# Notes on crystals of space group Immm: density and mean nearest-neighbour distance

We look at 12 crystals of space group Immm in this table. The density and mean nearest-neighbour distance were calculated with PET-OMat-S, using UPET. The column for mean atomic mass needs no calculation. The formula gives it directly.

| crystal | mean atomic mass (u) | density (g/cm³) | mean nearest-neighbour distance (Å) |
|---|---|---|---|
| Ni4IrSi10 | 47.19 | 5.7 | 2.35 |
| Ti3SnO8 | 32.53 | 4.8 | 1.98 |
| CdPb2Se3 | 127.29 | 7.6 | 2.95 |
| TiRu3O8 | 39.92 | 6.2 | 1.97 |
| YSc4N5 | 33.88 | 4.6 | 2.26 |
| Sc3RuC4 | 35.50 | 5.1 | 1.89 |
| Hf3VO8 | 59.53 | 8.1 | 2.02 |
| Y2Ni2Ge | 73.57 | 6.6 | 2.65 |
| NaCr2AgF8 | 32.24 | 3.7 | 2.01 |
| Co4Ni | 58.89 | 9.0 | 2.47 |
| MnNi5PtRu | 80.57 | 11.0 | 2.54 |
| NiCuPd2Sn2 | 95.42 | 9.5 | 2.68 |

The mean nearest-neighbour distance spans a range from 1.89 Å for Sc3RuC4 to 2.95 Å for CdPb2Se3. Compare the mean atomic mass with the mean nearest-neighbour distance. On the whole, a higher mean atomic mass comes with a larger mean nearest-neighbour distance. Take Sc3RuC4 and NaCr2AgF8. The mean atomic mass of Sc3RuC4 is higher, 35.50 u against 32.24 u. But its mean nearest-neighbour distance is smaller, 1.89 Å against 2.01 Å.